# Computed maximum shift of a host atom, outward shift of the neighbours and density of states near the Fermi level for point defects in crystals that contain aluminium

The maximum shift of a host atom, outward shift of the neighbours and density of states near the Fermi level shown here for 9 point defects in crystals that contain aluminium come from r2SCAN calculations run in VASP.

| crystal | crystal structure | defect | max. shift of a host atom (Å) | mean outward shift of neighbours (Å) | DOS within 0.4 eV of the Fermi level (states/eV per atom) |
|---|---|---|---|---|---|
| Ti2AlN | P6_3/mmc | Ti vacancy, cell of 31 atoms | 0.08 | 0.08 | 0.41 |
| Ti3Al8Mo | Amm2 | Ti-on-Al antisite (next to 8 Al, 2 Mo and 2 Ti), cell of 36 atoms | 0.14 | 0.00 | 0.50 |
| TiAl2 | Pmmn | Al-on-Ti antisite, cell of 24 atoms | 0.06 | 0.01 | 0.60 |
| HfAl2 | P6_3/mmc | Al-on-Hf antisite, cell of 36 atoms | 0.09 | 0.01 | 0.36 |
| Al3Ni | Pmmm | Ni-on-Al antisite (next to 10 Al and 2 Ni), cell of 32 atoms | 0.10 | −0.06 | 0.36 |
| Ti4AlAsC2 | P-6m2 | Al-on-As antisite, cell of 32 atoms | 0.08 | 0.07 | 0.42 |
| Nb6AlIn | Pm-3 | Nb-on-In antisite, cell of 32 atoms | 0.04 | −0.04 | 1.13 |
| Al2Cu | P-3m1 | Al vacancy, cell of 26 atoms | 0.04 | −0.02 | 0.29 |
| TiAl6Mo | C2/m | Mo-on-Al antisite (next to 8 Al, 2 Mo and 2 Ti), cell of 24 atoms | 0.10 | 0.00 | 0.38 |

Sorting by density of states near the Fermi level doesn't bring the maximum shift of a host atom into any clear order here. The highest density of states near the Fermi level in the table belongs to the Nb-on-In antisite in Nb6AlIn, at 1.13 states/eV per atom, and the lowest density of states near the Fermi level belongs to the Al vacancy in Al2Cu, at 0.29 states/eV per atom.